# Films that contain tin: work function and maximum atomic spin moment

This table gives calculated values of the work function and maximum atomic spin moment for 8 films that contain tin, with every calculation done in CP2K at the PBE level. These calculations start from crystal structures which had been relaxed with PBEsol beforehand.

```json
[
  {"crystal": "CoSn(10-10)", "crystal structure": "P6/mmm", "film": "10.5 Å", "work function (eV)": 4.3, "max. spin moment of an atom (μB)": 0.000},
  {"crystal": "Ti3Sn(110)", "crystal structure": "Fm-3m", "film": "4.6 Å", "work function (eV)": 4.1, "max. spin moment of an atom (μB)": 0.562},
  {"crystal": "Fe3Sn(0001)", "crystal structure": "–", "film": "8 Å, Sn at the surface", "work function (eV)": 4.5, "max. spin moment of an atom (μB)": 2.593},
  {"crystal": "Fe6SiSn(0001)", "crystal structure": "–", "film": "8 Å, Si at the surface", "work function (eV)": 4.5, "max. spin moment of an atom (μB)": 2.679},
  {"crystal": "GaFe6Sn(0001)", "crystal structure": "–", "film": "8 Å, Ga at the surface", "work function (eV)": 4.6, "max. spin moment of an atom (μB)": 2.682},
  {"crystal": "Mn3Sn(0001)", "crystal structure": "P6_3/mmc", "film": "6.4 Å", "work function (eV)": 4.0, "max. spin moment of an atom (μB)": 2.882},
  {"crystal": "MnSn2(101)", "crystal structure": "I4/mcm", "film": "8.2 Å", "work function (eV)": 4.3, "max. spin moment of an atom (μB)": 3.307},
  {"crystal": "MnNi2Sn(110)", "crystal structure": "Heusler", "film": "8.4 Å", "work function (eV)": 4.2, "max. spin moment of an atom (μB)": 4.205}
]
```

The two ends of the range of maximum atomic spin moment are MnNi2Sn(110), with the largest maximum atomic spin moment of 4.205 μB, and CoSn(10-10), with the smallest maximum atomic spin moment of 0.000 μB. For these crystals, the maximum atomic spin moment and the work function vary without any clear connection to each other. The mean maximum atomic spin moment of the other crystals is 1.703 μB, while the 3 that contain manganese reach a mean of 3.465 μB.